**Results for crystals of space group I-4 that contain oxygen: minimum optical phonon frequency and maximum zone-centre phonon frequency without LO shift**

For this part of the work we calculated the minimum optical phonon frequency and maximum zone-centre phonon frequency without LO shift of 11 crystals of space group I-4 that contain oxygen, using MACE-MPA-0+D3(BJ) as implemented in MACE, and the results are collected in the table below. The mean atomic mass depends only on the formula, so it is not an outcome of the calculations.

\begin{tabular}{lrrr}
\hline
crystal & min. optical phonon at Γ (cm⁻¹) & mean atomic mass (u) & max. phonon at Γ, no LO shift (cm⁻¹) \\
\hline
BPO4 & 226.3 & 18 & 1081.52 \\
SnCO4 & 151.6 & 32 & 915.55 \\
HfGe2SnO8 & 124.2 & 48 & 754.19 \\
ErYV2O8 & 120.2 & 41 & 808.51 \\
SiGeSn2O8 & 99.9 & 39 & 838.67 \\
Zr2SiPbO8 & 51.7 & 45 & 767.43 \\
Zr2HfSnO8 & 19.4 & 51 & 699.84 \\
BaTiSnPbO6 & -41.2 & 61 & 721.66 \\
BaZrHfPbO6 & -59.9 & 71 & 767.52 \\
CaZrHfPbO6 & -128.0 & 61 & 787.20 \\
MgZrHfPbO6 & -187.2 & 60 & 804.55 \\
\hline
\end{tabular}

Among these crystals, BPO4 has the highest minimum optical phonon frequency, at 226.3 cm⁻¹, while MgZrHfPbO6 has the lowest, at −187.2 cm⁻¹. As the mean atomic mass becomes higher, the minimum optical phonon frequency generally becomes lower, though a few crystals may depart from this pattern. Against this trend, HfGe2SnO8 combines a higher mean atomic mass than SiGeSn2O8 (48 u versus 39 u) with a minimum optical phonon frequency that is higher (124.2 cm⁻¹ versus 99.9 cm⁻¹). The mean minimum optical phonon frequency of the 5 crystals that contain lead is −72.9 cm⁻¹. The crystals that remain have a mean minimum optical phonon frequency of 123.6 cm⁻¹.

In the phonon table below, a negative frequency stands for an imaginary one, which means the structure is not stable in this form. These results leave open whether every one of the crystals can be produced, since some of them exist only as calculated structures.